### Point defects in crystals that contain tellurium: outward shift of the neighbours, density of states near the Fermi level and maximum shift of a host atom from calculations

Let's start with the table. It holds the outward shift of the neighbours, density of states near the Fermi level and maximum shift of a host atom of 9 point defects in crystals that contain tellurium, all computed with PBE+D3(BJ) in the unnamed code.

| crystal | crystal structure | defect | mean outward shift of neighbours (Å) | DOS within 0.4 eV of the Fermi level (states/eV per atom) | max. shift of a host atom (Å) |
|---|---|---|---|---|---|
| NaAlTe2 | Amm2 | Al-on-Na antisite, cell of 36 atoms | -0.06 | 0.291 | 0.115 |
| ZrHfTe2Se2 | P3m1 | Te-on-Zr antisite, cell of 24 atoms | 0.08 | 0.184 | 0.148 |
| Cu2TeSe | Pmm2 | Se vacancy, cell of 31 atoms | 0.12 | 0.448 | 0.795 |
| ZrTeSe | P3m1 | Se-on-Zr antisite, cell of 27 atoms | 0.06 | 0.232 | 0.228 |
| PtTeS | P-3m1 | S-on-Te antisite, cell of 24 atoms | -0.07 | 0.382 | 0.163 |
| Ti3Te2Se4 | P-3m1 | Ti vacancy (next to 6 Te), cell of 35 atoms | -0.08 | 0.465 | 0.079 |
| Hf3TaTeSe7 | P3m1 | Se vacancy (site 1 of 7), cell of 35 atoms | 0.27 | 0.408 | 0.294 |
| TiMoTe2Se2 | P3m1 | Se-on-Te antisite (next to 3 Mo), cell of 24 atoms | -0.04 | 0.456 | 0.041 |
| HfTeS | P3m1 | Te vacancy (site 1 of 4), cell of 35 atoms | 0.23 | 0.306 | 0.241 |

Roughly speaking, the crystals that have the larger outward shift of the neighbours are also the ones with the larger maximum shift of a host atom, though there are exceptions. Not every pair fits. For the Se-on-Te antisite in TiMoTe2Se2 the outward shift of the neighbours is -0.04 Å and for the S-on-Te antisite in PtTeS it is -0.07 Å, so the Se-on-Te antisite in TiMoTe2Se2 is ahead there. Its maximum shift of a host atom, however, is smaller: 0.041 Å for the Se-on-Te antisite in TiMoTe2Se2, 0.163 Å for the S-on-Te antisite in PtTeS. If you scan the maximum shift of a host atom column, the top value belongs to the Se vacancy in Cu2TeSe with 0.795 Å and the bottom value to the Se-on-Te antisite in TiMoTe2Se2 with 0.041 Å.